# Computed effective electron mass, density, band gap and volume per atom for crystals that contain cadmium

For 8 crystals that contain cadmium, the effective electron mass, density, band gap and volume per atom were calculated with PBE+D3 in SIESTA 5.4.2. The values are collected in the following table.

```
crystal,electron mass (mₑ),density (g/cm³),band gap (eV),volume per atom (Å³)
Cd3HgSeS3 (Pm),0.082,5.6,0.582,26.27
CaCdCl4 (C2/m),0.480,3.1,3.741,26.27
ZnCd5Se4S2 (P3m1),0.097,5.3,0.847,26.11
MgZnCd2S4 (P222_1),0.180,4.0,1.959,23.25
CsCdF3 (cubic perovskite),0.395,5.4,3.339,18.67
ZnCdP2O6 (R3),1.099,3.9,1.392,14.28
CdSnO3 (Pnma),0.131,7.3,0.555,12.70
CaCdC2O6 (R-3),0.843,3.7,3.526,12.09
```

The effective electron mass ranges from 0.082 mₑ for Cd3HgSeS3 to 1.099 mₑ for ZnCdP2O6. The effective electron mass and the density tend to move in opposite directions: where the effective electron mass is larger, the density is mostly lower. One counterexample is ZnCdP2O6, whose effective electron mass of 1.099 mₑ is larger than that of CaCdCl4 (0.480 mₑ). Its density of 3.9 g/cm³ is nevertheless higher than the 3.1 g/cm³ found for CaCdCl4. Of the crystals in the table, 3 contain sulfur. Their mean effective electron mass is 0.120 mₑ, against 0.590 mₑ for the others.